**Surface energy, work function and mean nearest-neighbour distance for films that contain tellurium**

The surface energy, work function and mean nearest-neighbour distance below were calculated for 12 films that contain tellurium with PBE, using VASP.

| crystal | crystal structure | film | surface energy (J/m²) | work function (eV) | mean nearest-neighbour distance (Å) |
|---|---|---|---|---|---|
| CdTe(110) | rock salt | 8.6 Å | 0.25 | 4.827 | 2.87 |
| HfSiTe(100) | P4/nmm | 7.3 Å | 1.39 | 4.295 | 2.66 |
| Sn2TeSe(11-20) | R-3m | 6.6 Å | 0.41 | 4.332 | 2.98 |
| MnFeTe2(11-20) | P-3m1 | 4.1 Å | 0.32 | 4.949 | 2.67 |
| IrTe2(001) | C2/m | 9.0 Å | 0.73 | 4.456 | 2.60 |
| NiTe2(10-10) | CdI2 type | 6.7 Å | 0.35 | 4.936 | 2.53 |
| ReTeS(001) | F-43m | 5.1 Å | 0.50 | 4.744 | 2.47 |
| PdPtTe2(11-20) | R3m | 8.0 Å | 0.58 | 4.787 | 2.61 |
| PdTeSe(11-20) | P3m1 | 5.9 Å | 0.53 | 4.976 | 2.55 |
| ZrTe(010) | Pnma | 3.8 Å | 0.71 | 3.807 | 2.93 |
| PtTeS(11-20) | P3m1 | 5.8 Å | 0.70 | 5.192 | 2.45 |
| Bi4Te3(11-20) | R-3m | 4.4 Å | 0.25 | 4.000 | 3.00 |

Of all entries, PtTeS(11-20) has the largest work function (5.192 eV) and ZrTe(010) the smallest (3.807 eV). Crystals with a larger mean nearest-neighbour distance mostly have a smaller work function. Compare MnFeTe2(11-20) with ReTeS(001). With 2.67 Å, MnFeTe2(11-20) has the larger mean nearest-neighbour distance (against 2.47 Å), yet its work function of 4.949 eV is larger than the 4.744 eV of ReTeS(001).